Here you find 14 films with (110) faces that contain ruthenium with their density of states near the Fermi level and surface energy, each calculated with r2SCAN in the unnamed plane-wave code.

```
crystal           crystal structure    film  DOS within 0.2 eV of the Fermi level (states/eV per atom)  surface energy (J/m²)
ZrRu(110)                 CsCl type  13.7 Å                                                       0.57                    2.3
TiAlRu2(110)                 P4/mmm  10.7 Å                                                       0.61                    2.6
VRu(110)                  CsCl type   8.4 Å                                                       0.96                    2.4
Al2RhRu(110)                 P4/mmm  10.5 Å                                                       0.51                    2.4
Al5Ni2PtRu2(110)             P4/mmm   8.5 Å                                                       0.44                    1.8
Al5CoRu4(110)                P4/mmm   4.2 Å                                                       0.70                    2.5
Al2CuRu(110)                 P4/mmm   4.3 Å                                                       0.59                    1.9
Al2CoRu(110)                Heusler  10.4 Å                                                       0.50                    2.5
Ru(110)                         fcc   4.0 Å                                                       1.48                    3.0
Al5Co4Ru(110)                P4/mmm   8.1 Å                                                       0.70                    2.4
Ru2Mo(110)                     C2/m  10.5 Å                                                       0.94                    3.1
IrRuSi2(110)                 P4/mmm  10.5 Å                                                       0.32                    0.5
Al3NiRu(110)                   I4mm   6.5 Å                                                       0.40                    1.7
IrRuSiGe(110)                  P4mm  10.3 Å                                                       0.45                    1.2
```

You can see a tendency for the surface energy to be higher where the density of states near the Fermi level is higher. VRu(110) and TiAlRu2(110) go against the tendency. The density of states near the Fermi level of VRu(110) is higher (0.96 states/eV per atom, compared with 0.61 states/eV per atom), and still its surface energy is lower: 2.4 J/m² compared with 2.6 J/m². You find a further exception in Al2CuRu(110) and Al2CoRu(110). Although Al2CuRu(110) has the higher density of states near the Fermi level, 0.59 states/eV per atom compared with 0.50 states/eV per atom for Al2CoRu(110), its surface energy of 1.9 J/m² is lower than the 2.5 J/m² of Al2CoRu(110). The surface energy ranges from 0.5 J/m² for IrRuSi2(110) up to 3.1 J/m² for Ru2Mo(110).